Computed volume per atom, net spin moment per atom and formation energy of crystals that contain cobalt

Calculations with PBE in VASP gave the volume per atom, net spin moment per atom and formation energy shown here. The table contains 18 crystals that contain cobalt. The column with the mean atomic mass comes from the formula alone.

| crystal | volume per atom (Å³) | net moment per atom (μB) | formation energy (eV/atom) | mean atomic mass (u) |
|---|---|---|---|---|
| CoBPC12 (Ima2) | 7.53 | 0.00 | 0.878 | 16.3 |
| Fe5Co8C4 (Cmmm) | 9.72 | 1.25 | 0.213 | 47.0 |
| Fe3Co (C2/m) | 10.63 | 0.00 | 0.128 | 56.6 |
| Co3Cu (Cu3Au type) | 11.18 | 1.29 | 0.124 | 60.1 |
| CoPb3Sb (P4_2/mnm) | 25.89 | 0.00 | 0.092 | 160.5 |
| Sr4In13Co9 (P-6m2) | 21.32 | 0.08 | 0.007 | 91.3 |
| FeCoPt (P3m1) | 13.17 | 1.59 | -0.014 | 103.3 |
| Co2TeO (C2/m) | 13.95 | 0.00 | -0.025 | 65.4 |
| Fe2Co3Ni3 (P4mm) | 11.08 | 1.49 | -0.045 | 58.1 |
| Co4Ni2Mo6C (Fd-3m) | 12.32 | 0.00 | -0.059 | 72.4 |
| Ca2GaCo2 (C2/c) | 19.44 | 0.25 | -0.106 | 53.5 |
| YFe2Co (R-3m) | 15.22 | 1.38 | -0.113 | 64.9 |
| Mg2CrCo5B2 (P4/mbm) | 10.64 | 0.12 | -0.161 | 41.7 |
| Nb3CrCo2B (Fd-3m) | 13.65 | 0.00 | -0.180 | 65.6 |
| NbCo2P (I4_1/amd) | 12.49 | 0.00 | -0.579 | 60.4 |
| La2Co3Si2Ge3 (Ibam) | 17.04 | 0.07 | -0.634 | 72.9 |
| ScCoP (Pnma) | 13.71 | 0.00 | -1.152 | 45.0 |
| BaCo2P2O8 (R-3) | 12.47 | 0.46 | -2.041 | 34.2 |

The net spin moment per atom varies without a clear pattern when the crystals are compared by volume per atom. The 5 crystals that contain iron have a mean net spin moment per atom of 1.14 μB. The other crystals have a mean of 0.17 μB.